# Table of electron affinity, minimum direct gap and ionisation energy for films that contain chlorine

We calculate the electron affinity, minimum direct gap and ionisation energy of 16 films that contain chlorine. We use PBE0@PBE and run the calculations in GPAW. The table below shows the results. We take the structures as relaxed with PBE.

<table>
<tr><th>crystal</th><th>crystal structure</th><th>film</th><th>electron affinity (eV)</th><th>minimum direct gap (eV)</th><th>ionisation energy (eV)</th></tr>
<tr><td>Cs2PbCl6(111)</td><td>Fm-3m</td><td>12.5 Å</td><td>4.991</td><td>3.409</td><td>8.400</td></tr>
<tr><td>K3Ag2Cl5(110)</td><td>–</td><td>11 Å, Ag at the surface</td><td>3.995</td><td>4.551</td><td>8.458</td></tr>
<tr><td>AgCl(001)</td><td>rock salt</td><td>5.6 Å</td><td>3.748</td><td>4.642</td><td>7.380</td></tr>
<tr><td>Sr3Hg2PbCl12(11-20)</td><td>–</td><td>8 Å, Hg at the surface</td><td>3.318</td><td>4.302</td><td>7.584</td></tr>
<tr><td>YClO(100)</td><td>P4/nmm</td><td>5.9 Å</td><td>2.453</td><td>5.680</td><td>8.114</td></tr>
<tr><td>SrPbCl4(11-20)</td><td>R-3m</td><td>10.0 Å</td><td>2.088</td><td>6.001</td><td>8.072</td></tr>
<tr><td>K3Na2Cl5(110)</td><td>–</td><td>11 Å, Na at the surface</td><td>1.795</td><td>5.977</td><td>7.773</td></tr>
<tr><td>TlCl(001)</td><td>rock salt</td><td>6.5 Å</td><td>1.672</td><td>5.049</td><td>6.721</td></tr>
<tr><td>BaBrCl(100)</td><td>P4/nmm</td><td>9.9 Å</td><td>1.426</td><td>6.673</td><td>8.023</td></tr>
<tr><td>NaHClF(11-20)</td><td>R3m</td><td>6.1 Å</td><td>1.404</td><td>6.878</td><td>8.282</td></tr>
<tr><td>NaCl(110)</td><td>rock salt</td><td>18.1 Å</td><td>1.327</td><td>6.381</td><td>7.708</td></tr>
<tr><td>BaCl2(111)</td><td>fluorite</td><td>8.5 Å</td><td>1.166</td><td>7.441</td><td>8.480</td></tr>
<tr><td>Rb2BrCl(110)</td><td>P4/mmm</td><td>14.5 Å</td><td>0.922</td><td>5.787</td><td>6.709</td></tr>
<tr><td>KCl(110)</td><td>–</td><td>11 Å, K at the surface</td><td>0.912</td><td>6.304</td><td>7.216</td></tr>
<tr><td>Sr2ClF3(11-20)</td><td>R3m</td><td>6.3 Å</td><td>0.831</td><td>6.910</td><td>7.731</td></tr>
<tr><td>Rb2K3Cl5(110)</td><td>–</td><td>11 Å, Rb at the surface</td><td>0.739</td><td>6.227</td><td>6.966</td></tr>
</table>

Cs2PbCl6(111) shows the smallest minimum direct gap, 3.409 eV. BaCl2(111) shows the largest, 7.441 eV. As a rule, a larger electron affinity comes with a smaller minimum direct gap. The rule is a tendency, not a law. An exception is BaBrCl(100) against Rb2BrCl(110). Its electron affinity is larger (1.426 eV against 0.922 eV), yet its minimum direct gap is larger (6.673 eV against 5.787 eV).